The table lists 11 films that contain oxygen. For each, it gives the mean nearest-neighbour distance and surface energy. The values were calculated with SevenNet-l3i5 in SevenNet.

| crystal | crystal structure | film | mean nearest-neighbour distance (Å) | surface energy (J/m²) |
|---|---|---|---|---|
| ZnO(110) | zinc blende | 8.0 Å | 1.949 | 0.89 |
| BaSrCuO3(100) | Pmmn | 3.7 Å | 2.117 | 0.62 |
| NaNbO3(10-11) | R-3 | 17.9 Å | 1.997 | 0.62 |
| Li2NbBiO6(11-20) | R-3 | 7.8 Å | 1.960 | 0.87 |
| NbAlO4(010) | P2_12_12 | 4.9 Å | 1.851 | 0.83 |
| La2SO2(11-20) | P-3m1 | 6.0 Å | 2.431 | 0.85 |
| HfTiO4(001) | P2/c | 5.1 Å | 1.934 | 1.00 |
| TaNO(100) | C2/m | 12.4 Å | 1.943 | 0.93 |
| LaYO3(11-20) | P3m1 | 7.6 Å | 2.228 | 0.94 |
| MgO(110) | rock salt | 10.4 Å | 2.072 | 2.08 |
| Th2CeO6(001) | Immm | 5.8 Å | 2.337 | 1.26 |

We looked for a link between mean nearest-neighbour distance and surface energy. The table showed none that was clear.